The following table gives mean nearest-neighbour distance, density of states near the Fermi level and density for 14 crystals of space group P-6m2. The values were obtained from PBEsol calculations performed with VASP 6.6.1.

```json
[
  {"crystal": "Pd4GePb", "mean nearest-neighbour distance (Å)": 2.6261, "DOS within 0.2 eV of the Fermi level (states/eV per atom)": 0.521, "density (g/cm³)": 12.121},
  {"crystal": "MgZrInC", "mean nearest-neighbour distance (Å)": 2.4781, "DOS within 0.2 eV of the Fermi level (states/eV per atom)": 0.327, "density (g/cm³)": 5.581},
  {"crystal": "Ti4AlInC2", "mean nearest-neighbour distance (Å)": 2.3071, "DOS within 0.2 eV of the Fermi level (states/eV per atom)": 0.319, "density (g/cm³)": 5.237},
  {"crystal": "Cu6PtRh", "mean nearest-neighbour distance (Å)": 2.5578, "DOS within 0.2 eV of the Fermi level (states/eV per atom)": 0.565, "density (g/cm³)": 11.570},
  {"crystal": "AlAgAu4", "mean nearest-neighbour distance (Å)": 2.6728, "DOS within 0.2 eV of the Fermi level (states/eV per atom)": 0.282, "density (g/cm³)": 15.308},
  {"crystal": "NbIr6Mo", "mean nearest-neighbour distance (Å)": 2.7082, "DOS within 0.2 eV of the Fermi level (states/eV per atom)": 0.468, "density (g/cm³)": 19.311},
  {"crystal": "Ag6SeC", "mean nearest-neighbour distance (Å)": 2.4419, "DOS within 0.2 eV of the Fermi level (states/eV per atom)": 0.282, "density (g/cm³)": 8.993},
  {"crystal": "Cr4GaInC2", "mean nearest-neighbour distance (Å)": 2.1452, "DOS within 0.2 eV of the Fermi level (states/eV per atom)": 0.933, "density (g/cm³)": 7.540},
  {"crystal": "AlCu7", "mean nearest-neighbour distance (Å)": 2.5377, "DOS within 0.2 eV of the Fermi level (states/eV per atom)": 0.258, "density (g/cm³)": 8.386},
  {"crystal": "Pd4Bi3Sb", "mean nearest-neighbour distance (Å)": 2.7858, "DOS within 0.2 eV of the Fermi level (states/eV per atom)": 0.497, "density (g/cm³)": 11.262},
  {"crystal": "Sc2CoGeN4", "mean nearest-neighbour distance (Å)": 1.9800, "DOS within 0.2 eV of the Fermi level (states/eV per atom)": 0.467, "density (g/cm³)": 4.814},
  {"crystal": "Cr6CoMo", "mean nearest-neighbour distance (Å)": 2.4472, "DOS within 0.2 eV of the Fermi level (states/eV per atom)": 1.673, "density (g/cm³)": 8.219},
  {"crystal": "Pt3Ru5", "mean nearest-neighbour distance (Å)": 2.6389, "DOS within 0.2 eV of the Fermi level (states/eV per atom)": 1.099, "density (g/cm³)": 16.175},
  {"crystal": "Li2TlCuS2", "mean nearest-neighbour distance (Å)": 2.7001, "DOS within 0.2 eV of the Fermi level (states/eV per atom)": 0.148, "density (g/cm³)": 5.348}
]
```

In terms of mean nearest-neighbour distance, Pd4Bi3Sb (2.7858 Å) and Sc2CoGeN4 (1.9800 Å) mark the two ends of the range. As a rule, though not without exception, the crystals with a larger mean nearest-neighbour distance also show a higher density. The tendency does not hold for Li2TlCuS2 and Ag6SeC. Although Li2TlCuS2 has a larger mean nearest-neighbour distance (2.7001 Å, against 2.4419 Å for Ag6SeC), its density of 5.348 g/cm³ is lower than the 8.993 g/cm³ of Ag6SeC.